## Reflectance at 589 nm, lattice parameter a and refractive index at 193 nm of crystals with the cubic perovskite structure

Calculation setup: HSE06, code VASP. The table gives reflectance at 589 nm, lattice parameter a and refractive index at 193 nm for 13 crystals with the cubic perovskite structure.

| crystal | reflectance at 589 nm (%) | a (Å) | refractive index at 193 nm |
|---|---|---|---|
| TiGeO3 | 21.7 | 3.841 | 2.5 |
| ZrGeO3 | 20.0 | 4.096 | 1.8 |
| HfGeO3 | 19.4 | 4.058 | 2.2 |
| GeSnO3 | 17.3 | 4.003 | 1.7 |
| GeSiO3 | 16.9 | 3.569 | 2.7 |
| CaTiO3 | 14.1 | 3.845 | 2.4 |
| LaYO3 | 13.1 | 4.279 | 2.4 |
| LaInO3 | 12.2 | 4.130 | 2.6 |
| YAlO3 | 10.6 | 3.675 | 2.6 |
| CsCdF3 | 4.2 | 4.517 | 1.7 |
| RbCdF3 | 3.3 | 4.457 | 1.6 |
| KCdF3 | 2.9 | 4.428 | 1.6 |
| NaCdF3 | 2.2 | 4.392 | 1.6 |

Of all entries, CsCdF3 has the largest lattice parameter a, at 4.517 Å. GeSiO3 has the smallest, at 3.569 Å. There is an inverse tendency between refractive index at 193 nm and lattice parameter a. Where the refractive index at 193 nm is higher, the lattice parameter a is mostly smaller. Compare LaYO3 with GeSnO3: refractive index at 193 nm 2.4 against 1.7, so LaYO3 has the higher refractive index at 193 nm. Its lattice parameter a, 4.279 Å, is still larger than the 4.003 Å of GeSnO3. Lattice parameter a is not monotonic down the group: TiGeO3 3.841 Å, ZrGeO3 4.096 Å, HfGeO3 4.058 Å. The 4 crystals that contain cadmium have a mean lattice parameter a of 4.449 Å, the rest a mean of 3.944 Å.